## Calculated effective electron masses for crystals of space group P3m1 that contain sulfur

We look at 13 crystals of space group P3m1 that contain sulfur in this table. The effective electron masses were calculated with PBE, using FLEUR. Before these calculations, the structures had been relaxed with PBEsol. The mean atomic mass is listed for comparison. It is worked out from the formula alone.

<table>
<tr><th>crystal</th><th>mean atomic mass (u)</th><th>electron mass (mₑ)</th></tr>
<tr><td>ZnPbSeS</td><td>95.90</td><td>0.42</td></tr>
<tr><td>Zn2HgSeS2</td><td>79.07</td><td>0.08</td></tr>
<tr><td>Pb2SeS</td><td>131.36</td><td>0.30</td></tr>
<tr><td>CdZnS2</td><td>60.48</td><td>0.16</td></tr>
<tr><td>MgZn2S3</td><td>41.87</td><td>0.20</td></tr>
<tr><td>Ga2CS</td><td>45.88</td><td>0.38</td></tr>
<tr><td>ZnSnSeS</td><td>73.78</td><td>0.14</td></tr>
<tr><td>Zn3TeS2</td><td>64.64</td><td>0.13</td></tr>
<tr><td>CdSiCS</td><td>46.14</td><td>0.32</td></tr>
<tr><td>LiAlS2</td><td>24.51</td><td>0.27</td></tr>
<tr><td>CuSbS2</td><td>62.36</td><td>0.20</td></tr>
<tr><td>MgZn2CdS4</td><td>49.46</td><td>0.19</td></tr>
<tr><td>Zn2Cd2SeS3</td><td>66.34</td><td>0.13</td></tr>
</table>

In this table, the mean atomic mass and the effective electron mass show no clear relation. ZnPbSeS has the largest effective electron mass in the table, at 0.42 mₑ. Zn2HgSeS2 has the smallest effective electron mass, at 0.08 mₑ.